Computed Young's modulus and birefringence for crystals of space group P-42m

The table lists Young's modulus and birefringence for 6 crystals of space group P-42m, all computed with PBEsol in Quantum ESPRESSO.

| crystal | Young's modulus (GPa) | birefringence, extraordinary less ordinary index |
|---|---|---|
| Li2NbAgS4 | 21.45 | 0.3027 |
| ScAl2InN4 | 181.81 | 0.0589 |
| YAl2GaN4 | 156.59 | 0.0343 |
| AlGa2BN4 | 348.32 | 0.0312 |
| ScAl2GaN4 | 201.76 | 0.0167 |
| ScAlGa2N4 | 194.95 | -0.0219 |

Where the Young's modulus is higher, the birefringence is mostly lower. An exception: AlGa2BN4 has a higher Young's modulus than ScAlGa2N4 (348.32 GPa, 194.95 GPa), and still its birefringence is higher (0.0312, -0.0219). Li2NbAgS4 tops the table in birefringence with 0.3027, while ScAlGa2N4 sits at the bottom with -0.0219. Split the table: the 3 crystals that contain scandium average 0.0179 in birefringence, the others 0.1227.